### Shear modulus and formation energy in crystals that contain hafnium

For 19 crystals that contain hafnium, we calculated the shear modulus and formation energy with PBEsol, using the unnamed plane-wave code. The results are collected in the table that follows.

```
crystal               shear modulus (GPa)  formation energy (eV/atom)
Sr2HfTaO6 (P4/mmm)                  85.82                     −3.1501
HfTiPb2O6 (R3m)                     37.36                     −2.4668
HfW2MoO8 (P2/m)                    108.64                     −2.2387
Zr3HfTi2N6 (Cm)                    168.67                     −1.8781
ZrHf2NbN4 (Cmmm)                   165.09                     −1.7210
Hf2TiNbN4 (I-4m2)                  168.37                     −1.7001
Ca3Zr2HfN6 (C2/m)                  134.61                     −1.6755
HfS2 (P2_1/c)                       43.66                     −1.5510
HfV3N4 (Pm-3m)                     179.87                     −1.2486
Zr2HfAlN (Cmcm)                     95.31                     −1.0542
Hf3AlN (Cmcm)                      103.94                     −1.0227
HfRhP (half-Heusler)                59.37                     −1.0224
YHf2B6 (R-3m)                      224.71                     −0.9111
HfPtSi2 (Pmn2_1)                    51.30                     −0.7005
HfGeSe4 (I4_1/a)                    26.88                     −0.6313
HfTiSi4 (F222)                     110.59                     −0.6197
HfTaWC3 (Imm2)                     215.87                     −0.5399
ZrHf2MoPb2 (Immm)                   27.08                     −0.0282
SrHfC4 (C2/m)                       50.56                      0.0295
```

The shear modulus ranges from 26.88 GPa for HfGeSe4 up to 224.71 GPa for YHf2B6. In this table, the formation energy and the shear modulus show no clear relation to each other. HfGeSe4 and HfTiSi4 are a near match in formation energy (−0.6313 eV/atom and −0.6197 eV/atom) but not in shear modulus, which is 26.88 GPa for HfGeSe4 and 110.59 GPa for HfTiSi4.